## Point defects in crystals that contain fluorine: maximum atomic spin moment and gap between filled and empty levels

The table lists the maximum atomic spin moment and gap between filled and empty levels of 10 point defects in crystals that contain fluorine, calculated with LDA in GPAW 26.7.0. The geometries come from an earlier relaxation with PBE.

```
crystal  crystal structure                                                              defect  max. spin moment of an atom (μB)  gap between filled and empty levels (eV)
LiF              rock salt                                        Li vacancy, cell of 31 atoms                               0.1                                      0.00
Na2LiF3              P-3m1                                        Na vacancy, cell of 23 atoms                               0.1                                      0.00
AlF3                  R-3c                                         F vacancy, cell of 31 atoms                               0.1                                      0.71
CaZnF4              I4_1/a                                        Ca vacancy, cell of 23 atoms                               0.2                                      0.03
AlTlF4              I4/mcm                                          Ge-doped, cell of 24 atoms                               0.3                                      0.10
GaF3                  R-3c                                        Ga vacancy, cell of 31 atoms                               0.4                                      0.28
MgF2                  Imma                                    F interstitial, cell of 25 atoms                               0.4                                      0.36
MgHgF4                Cmmm  S-doped, −0.8% biaxial strain in the (100) plane, cell of 24 atoms                               0.4                                      0.19
ZnF2                rutile                     25% Ag, +1.6% biaxial strain in the (001) plane                               0.6                                      0.00
LiMnF3              P6_322                                   Cu interstitial, cell of 31 atoms                               4.5                                      0.00
```

Separating the 3 crystals that contain lithium from the rest gives mean gap between filled and empty levels values of 0.00 eV and 0.24 eV, respectively. For these crystals, knowing the maximum atomic spin moment says little about the gap between filled and empty levels.